Minimum direct gap, mean nearest-neighbour distance, surface energy and ionisation energy of films with (11-20) faces that contain selenium

We calculated the minimum direct gap, mean nearest-neighbour distance, surface energy and ionisation energy of 13 films with (11-20) faces that contain selenium with r2SCAN, using VASP, and collect the values below.

```
crystal	crystal structure	film	minimum direct gap (eV)	mean nearest-neighbour distance (Å)	surface energy (J/m²)	ionisation energy (eV)
ZnAlAsSe(11-20)	R3m	6.0 Å	1.36	2.4019	0.682	5.748
AlCdAsSe(11-20)	R3m	6.2 Å	1.42	2.4499	0.586	5.634
LaSeF(11-20)	P6_3/mmc	4.2 Å	2.33	2.5417	0.582	6.178
MgZnSeS(11-20)	P3m1	10.0 Å	3.06	2.3781	0.481	6.259
NaInSe2(11-20)	R-3m	9.9 Å	1.45	2.7098	0.471	5.157
Zn2CdSe3(11-20)	P3m1	8.2 Å	2.12	2.4418	0.348	5.992
Zn2CdSeS2(11-20)	P3m1	7.9 Å	2.36	2.3482	0.338	6.133
ZnCdSe2(11-20)	P3m1	6.2 Å	2.35	2.4598	0.335	6.096
Zn2BeSeS2(11-20)	P3m1	3.7 Å	3.76	2.1572	0.314	6.515
Cd4Te2SeS(11-20)	R3m	6.6 Å	1.88	2.6387	0.306	5.714
Tl3AsSe3(11-20)	R3m	9.8 Å	1.57	2.6830	0.237	4.825
Sn2Pb3Se4S(11-20)	R3m	8.5 Å	1.25	2.7679	0.216	4.573
Hg2TeSe(11-20)	R3m	9.1 Å	0.89	2.6590	0.123	5.310
```

Zn2BeSeS2(11-20) reaches the largest minimum direct gap in the table (3.76 eV), while Hg2TeSe(11-20) has the smallest (0.89 eV). As the minimum direct gap grows, the ionisation energy tends to grow with it, though not in every case. Tl3AsSe3(11-20) and ZnAlAsSe(11-20) go against this tendency. Tl3AsSe3(11-20) has the larger minimum direct gap (1.57 eV against 1.36 eV), yet its ionisation energy, 4.825 eV, is lower than that of ZnAlAsSe(11-20), 5.748 eV. Crystals that contain zinc (6 in the table) reach a mean minimum direct gap of 2.50 eV, compared with 1.54 eV for the rest.